Calculations with LDA in VASP supply the maximum gap near the Fermi level and maximum atomic spin moment of 7 point defects in crystals that contain magnesium, and the table collects the results. Before these calculations, the crystal structures had been relaxed with a different method, namely PBEsol.

| crystal | crystal structure | defect | max. gap near the Fermi level (eV) | max. spin moment of an atom (μB) |
|---|---|---|---|---|
| MgZnGe2O6 | R3 | B-doped, cell of 40 atoms | 2.68 | 0.19 |
| CaMgAsI | Pmm2 | Ge-doped, cell of 32 atoms | 0.33 | 0.26 |
| MgZn2CdO4 | Pm | Cd vacancy, cell of 31 atoms | 1.07 | 0.27 |
| MgSiN2 | I-42d | Mg vacancy, cell of 31 atoms | 2.65 | 0.30 |
| MgF2 | P4_2/mnm | F interstitial, cell of 25 atoms | 5.53 | 0.41 |
| MgCdSiSnO6 | R3 | Au-doped, cell of 40 atoms | 0.85 | 0.49 |
| MgSb2O6 | P4_2/mnm | Sb vacancy, cell of 35 atoms | 1.08 | 0.63 |

The Sb vacancy in MgSb2O6 stands out with a maximum atomic spin moment of 0.63 μB, the largest in the table, while the maximum atomic spin moment of B-doped MgZnGe2O6, at 0.19 μB, is the smallest. In this table, the maximum atomic spin moment and the maximum gap near the Fermi level show no clear relation to each other.